Calculated change in volume per atom and distance to the site's neighbours of cobalt-doped crystals

Calculations with MACE-MPA-0, carried out in MACE 0.3.16, yielded the change in volume per atom and distance to the site's neighbours of the 10 cobalt-doped crystals shown in the table.

\begin{tabular}{lrrrr}
\hline
crystal & crystal structure & defect & change in volume (\%) & mean distance to neighbours (Å) \\
\hline
AlNi & CsCl type & Co-doped, cell of 32 atoms & -0.53 & 2.5074 \\
Ni4Si3Ge & Pm & Co-doped, cell of 32 atoms & 0.16 & 2.4889 \\
CdCu2GeSe4 & I-42m & Co-doped, cell of 32 atoms & -0.19 & 2.4047 \\
Hf2CuSb3 & P-4m2 & Co-doped, cell of 24 atoms & -0.32 & 2.7903 \\
OsAs2 & Pnnm & Co-doped, +0.5\% biaxial strain in the (010) plane, cell of 24 atoms & -0.49 & 2.4148 \\
YCuO2 & R-3m & Co-doped, cell of 28 atoms & 0.07 & 1.8193 \\
C & diamond & Co-doped, cell of 54 atoms & 2.53 & 1.7571 \\
Sc2AlIn2N5 & R3m & Co-doped, cell of 40 atoms & 0.37 & 2.2167 \\
GeTe & R3m & Co-doped, cell of 32 atoms & -2.04 & 2.9349 \\
ScIn2Cu3O6 & P-3m1 & Co-doped, cell of 36 atoms & 0.16 & 1.8518 \\
\hline
\end{tabular}

A larger distance to the site's neighbours is in general accompanied by a smaller change in volume per atom. One departure is seen for Co-doped Ni4Si3Ge, whose distance to the site's neighbours of 2.4889 Å is larger than the 2.4047 Å of Co-doped CdCu2GeSe4, while its change in volume per atom of 0.16 % is larger than the -0.19 % of Co-doped CdCu2GeSe4. The change in volume per atom ranges from -2.04 % for Co-doped GeTe to 2.53 % for Co-doped C.